## Results of a calculation of band gap and surface energy relative to the bulk and H2 for films that contain silicon

We calculated the band gap and surface energy relative to the bulk and H2 of 10 films that contain silicon with r2SCAN as implemented in VASP 6.6.1, and the table that follows reports the values obtained.

| crystal | crystal structure | film | band gap (eV) | surface energy against bulk and H2 (J/m²) |
|---|---|---|---|---|
| Si3Sn(100) | P2/m | 17.1 Å, H-capped | 0.54 | 0.24 |
| SiSn(10-10) | P-3m1 | 7.3 Å, H-capped | 1.16 | 0.27 |
| SiGe(001) | C2/c | 7.2 Å, H-capped | 1.19 | 0.18 |
| SiGe5(010) | Imm2 | 6.1 Å, H-capped | 1.65 | 0.34 |
| Si2Ge3Sn(100) | Pmn2_1 | 6.1 Å, H-capped | 1.68 | 0.24 |
| Si5Sn(11-20) | P3m1 | 6.0 Å, H-capped | 1.70 | 0.09 |
| GeSiC2(100) | P-4m2 | 11.0 Å, H-capped | 2.20 | −0.20 |
| Si4GeSn(11-20) | P3m1 | 4.0 Å, H-capped | 2.27 | 0.15 |
| SiGeSn2(11-20) | P3m1 | 4.2 Å, H-capped | 2.53 | 0.18 |
| SiC(11-20) | wurtzite | 7.7 Å, H-capped | 3.46 | 0.02 |

On the whole, the surface energy relative to the bulk and H2 is lower where the band gap is larger, even if not every pair of crystals follows this pattern. An exception to the trend appears when SiGe5(010) is compared with Si3Sn(100). The band gap of SiGe5(010), 1.65 eV, is larger than that of Si3Sn(100), 0.54 eV, and still its surface energy relative to the bulk and H2 is higher, 0.34 J/m² against 0.24 J/m².